# Crystals of space group C2/m that contain nickel: calculated formation energy, lattice parameter b and volume per atom

We calculated the formation energy, lattice parameter b and volume per atom for 12 crystals of space group C2/m that contain nickel and collected the results in the table below. The method was LDA, and the program was CP2K 2026.2.

| crystal | formation energy (eV/atom) | b (Å) | volume per atom (Å³) |
|---|---|---|---|
| In2Ni3Bi2 | -0.024 | 4.1399 | 18.31 |
| Ni3Sn2Bi2 | -0.012 | 4.0388 | 18.48 |
| Ni3Sn2Sb2 | -0.135 | 3.9952 | 17.36 |
| CsYNi4As4 | -0.510 | 3.9768 | 19.06 |
| Al8CoNi3 | -0.417 | 3.9257 | 14.27 |
| CsLaNi4As4 | -0.493 | 3.8918 | 18.43 |
| Al4Ni3 | -0.427 | 3.8043 | 13.48 |
| CoNi3Si8 | -0.448 | 3.7570 | 12.44 |
| Co3Ni2Si10 | -0.499 | 3.7365 | 12.30 |
| Ni2Cu3 | 0.033 | 3.4998 | 10.62 |
| CrNiB8 | -0.045 | 2.9337 | 7.29 |
| Al2Ni | -0.295 | 2.7550 | 12.71 |

Looking down the formation energy column, we found the largest value for Ni2Cu3 (0.033 eV/atom) and the smallest for CsYNi4As4 (-0.510 eV/atom). We also compared the formation energy with the volume per atom, but in this table the two showed no clear relation. A close look at CsLaNi4As4 and Co3Ni2Si10 was useful. Their formation energy was almost equal, -0.493 eV/atom and -0.499 eV/atom, yet the volume per atom was 18.43 Å³ for CsLaNi4As4 and 12.30 Å³ for Co3Ni2Si10. The mean formation energy was -0.455 eV/atom for the 3 crystals that contain cobalt and -0.212 eV/atom for all the others.

LDA usually gives volumes slightly smaller than measured ones, so the densities came out slightly too high.